### Crystals of space group Cm: calculated density, mean nearest-neighbour distance and formation energy

Calculations with optB86b-vdW, run in VASP, gave the density, mean nearest-neighbour distance and formation energy of 13 crystals of space group Cm, which are listed in the table. The mean atomic mass was derived from the formula of each crystal rather than calculated.

| crystal | mean atomic mass (u) | density (g/cm³) | mean nearest-neighbour distance (Å) | formation energy (eV/atom) |
|---|---|---|---|---|
| SiC | 20.05 | 3.0 | 1.81 | -0.0080 |
| B4AsP3 | 26.39 | 3.6 | 1.97 | -0.3144 |
| B2AsP | 31.88 | 4.1 | 1.99 | -0.2051 |
| B4As3P | 37.37 | 4.7 | 2.02 | -0.1015 |
| Si3Ge7C2 | 51.39 | 4.6 | 2.21 | 0.3929 |
| TiSnSe3S | 72.59 | 5.1 | 2.55 | -0.7625 |
| Ge7Sn3C2 | 74.05 | 5.6 | 2.31 | 0.4531 |
| HfNbC | 94.47 | 10.5 | 2.22 | -0.6024 |
| Ge7Pb3C2 | 96.17 | 6.8 | 2.33 | 0.5558 |
| Bi4TeSe5 | 135.84 | 7.5 | 2.93 | -0.3535 |
| Bi2TeSe2 | 140.70 | 7.5 | 2.95 | -0.3295 |
| Bi2Te2Se | 150.43 | 7.5 | 3.03 | -0.2618 |
| TaAg2Pt2 | 157.37 | 16.1 | 2.75 | -0.2544 |

Across the table, the mean atomic mass was generally higher for crystals whose mean nearest-neighbour distance was larger. TiSnSe3S did not follow this tendency. Its mean nearest-neighbour distance was larger than that of HfNbC (2.55 Å against 2.22 Å), yet its mean atomic mass was lower, at 72.59 u against 94.47 u. Bi2Te2Se gave the largest mean nearest-neighbour distance of all the crystals listed (3.03 Å), and SiC gave the smallest mean nearest-neighbour distance (1.81 Å).